This entry gives minimum direct gap, ionisation energy and electron affinity for 13 films with (0001) faces. The values come from HSE06@PBE calculations in GPAW. Geometries were not relaxed here. They were taken from a relaxation with LDA.

| crystal | crystal structure | film | minimum direct gap (eV) | ionisation energy (eV) | electron affinity (eV) |
|---|---|---|---|---|---|
| Al3InO6(0001) | – | 9 Å, In at the surface | 3.52 | 5.635 | 2.11 |
| GeO2(0001) | P3_121 | 7.5 Å | 4.80 | 9.555 | 4.80 |
| Al2O3(0001) | R-3c | 8.6 Å | 6.41 | 7.697 | 1.32 |
| SiSn(0001) | R-3m | 20.6 Å, H-capped | 1.13 | 4.772 | 3.64 |
| KLiNb2O6(0001) | – | 9 Å, K at the surface | 4.22 | 4.513 | 0.43 |
| Ag3AuS2(0001) | R32 | 5.5 Å | 1.69 | 5.902 | 4.43 |
| LuAl3O6(0001) | – | 9 Å, Lu at the surface | 2.15 | 3.345 | 1.22 |
| Al3GaO6(0001) | – | 9 Å, Ga at the surface | 5.69 | 7.503 | 1.82 |
| In2O3(0001) | R-3c | 4.8 Å | 2.75 | 6.653 | 3.90 |
| NaLiNb2O6(0001) | – | 9 Å, Na at the surface | 5.69 | 6.023 | 0.50 |
| LiNb2HO6(0001) | – | 9 Å, H at the surface | 5.38 | 9.053 | 3.78 |
| MgSnO3(0001) | R-3 | 18.6 Å | 4.82 | 7.281 | 2.54 |
| Si15Sb2N18(0001) | – | 7 Å, Sb at the surface | 2.40 | 5.722 | 3.37 |

A larger minimum direct gap mostly goes with a higher ionisation energy in this table. Compare KLiNb2O6(0001) with Ag3AuS2(0001). KLiNb2O6(0001) has the larger minimum direct gap (4.22 eV against 1.69 eV), but its ionisation energy is lower (4.513 eV against 5.902 eV). NaLiNb2O6(0001) against GeO2(0001) is likewise an exception. Minimum direct gap: 5.69 eV for NaLiNb2O6(0001), 4.80 eV for GeO2(0001). Ionisation energy: 6.023 eV for NaLiNb2O6(0001), 9.555 eV for GeO2(0001). So NaLiNb2O6(0001) has the larger minimum direct gap but the lower ionisation energy. Split the table by whether the crystals contain oxygen. The 10 that do have a mean minimum direct gap of 4.54 eV. The others average 1.74 eV.